Crystals that contain nickel: maximum atomic spin moments

Calculations with RPBE in VASP provided the maximum atomic spin moments of 11 crystals that contain nickel, which are summarized in the table below. The crystal structures used here had been relaxed beforehand with PBEsol. The mean atomic mass listed in the table is not a calculated result. It follows directly from the chemical formula.

| crystal | structure | max. spin moment of an atom (μB) | mean atomic mass (u) |
|---|---|---|---|
| NiCu | R-3m | 0.157 | 61.1 |
| Na2LiNi3O6 | P-1 | 0.762 | 27.1 |
| TiNi4PbO8 | F-43m | 1.512 | 44.1 |
| TiNi4SiO8 | F-43m | 1.522 | 31.3 |
| TiNi4GeO8 | F-43m | 1.532 | 34.5 |
| TiNi4SnO8 | F-43m | 1.539 | 37.8 |
| Co3NiCu | R3m | 1.636 | 59.8 |
| Mn3Ni2AgP3 | Amm2 | 2.417 | 53.7 |
| FeCoNiPt | Pmmm | 2.894 | 92.1 |
| Mn2NiPdSb2 | R3m | 3.804 | 86.4 |
| Mn2NiAuSb2 | R3m | 4.024 | 101.5 |

There is a general tendency for the mean atomic mass to be higher in crystals whose maximum atomic spin moment is larger. An exception is found in TiNi4GeO8 and NiCu. The maximum atomic spin moment is 1.532 μB for TiNi4GeO8 and 0.157 μB for NiCu, so TiNi4GeO8 has the larger maximum atomic spin moment, while its mean atomic mass, 34.5 u, is lower than that of NiCu, 61.1 u.